### Worked example: density of states near the Fermi level and work function of films that contain nitrogen

The table below lists the calculated density of states near the Fermi level and work function of 10 films that contain nitrogen, obtained with PBE in CP2K 2026.2. These values were computed on structures relaxed beforehand with PBEsol.

```
crystal	crystal structure	film	DOS within 0.2 eV of the Fermi level (states/eV per atom)	work function (eV)
TiRuMo2N2(100)	Imm2	4.2 Å	0.9	3.9
Ta2N(10-10)	P-31m	18.2 Å	0.5	4.1
Ta3CN2(010)	Amm2	18.3 Å	0.3	4.5
HfTiNbN3(110)	I4mm	4.4 Å	0.5	2.7
HfNbCN(11-20)	P3m1	9.3 Å	0.5	3.8
TaN(11-20)	WC type	10.2 Å	0.4	4.5
ZrHf2CN2(010)	Imm2	9.1 Å	0.2	2.4
WMoN(110)	I4_1md	7.5 Å	0.6	4.2
Ta3Mo9As4N8(10-10)	–	7 Å, As at the surface	0.6	5.0
Nb3V2N5(010)	Amm2	14.3 Å	0.4	3.9
```

Reading down the column, Ta3Mo9As4N8(10-10) has the largest work function, 5.0 eV, and ZrHf2CN2(010) the smallest, 2.4 eV. For this set, knowing density of states near the Fermi level tells us little about work function. The 3 crystals that contain hafnium have a mean work function of 3.0 eV. The others average 4.3 eV.